## Data for crystals of space group Pm that contain molybdenum: calculated minimum optical phonon frequency, longitudinal speed of sound and bulk modulus

The following data cover 19 crystals of space group Pm that contain molybdenum. For each, the table gives the minimum optical phonon frequency, longitudinal speed of sound and bulk modulus, calculated with PET-OMat-S in UPET 0.3.1.

| crystal | min. optical phonon at Γ (cm⁻¹) | longitudinal speed of sound (km/s) | bulk modulus (GPa) |
|---|---|---|---|
| Ta2NbMoP4 | 108.2 | 5.733 | 169.8 |
| HfMoN | 76.5 | 5.679 | 223.3 |
| Ta2CrMoP4 | 105.9 | 5.360 | 140.8 |
| Ni3Ag3Mo2 | 64.9 | 4.312 | 138.1 |
| Zr2HfMoSi4 | 126.5 | 6.227 | 153.6 |
| Ta2VMoP4 | 107.9 | 5.812 | 164.5 |
| Mn3PdIrMo3 | 84.9 | 5.205 | 192.5 |
| CrMo3CN3 | 190.5 | 8.337 | 341.6 |
| ZrIrMo2Si4 | 85.6 | 5.876 | 183.6 |
| Ta2WMoP4 | 113.7 | 5.357 | 176.3 |
| Mn3PtIrMo3 | 86.8 | 5.442 | 239.2 |
| NiPt4Mo2Si5 | 48.8 | 5.022 | 180.5 |
| RhRu3W2Mo2 | 78.2 | 5.233 | 259.8 |
| TaCo3Ni3Mo | 108.0 | 5.818 | 229.3 |
| Mn3AuIrMo3 | 77.6 | 5.386 | 243.4 |
| W3MoSi7Ge | 133.0 | 6.686 | 205.9 |
| Mo2SiGe3 | 103.2 | 6.019 | 153.3 |
| Ta3Ir4MoSi4 | 89.5 | 5.247 | 252.8 |
| HfTi2MoSi4 | 138.5 | 6.510 | 159.8 |

The bulk modulus ranges from 138.1 GPa for Ni3Ag3Mo2 to 341.6 GPa for CrMo3CN3. Knowing the minimum optical phonon frequency of a crystal here tells one little about its bulk modulus. The minimum optical phonon frequency hardly differs between Ta2CrMoP4 and TaCo3Ni3Mo, at 105.9 cm⁻¹ and 108.0 cm⁻¹. Their bulk moduli, 140.8 GPa and 229.3 GPa, differ clearly.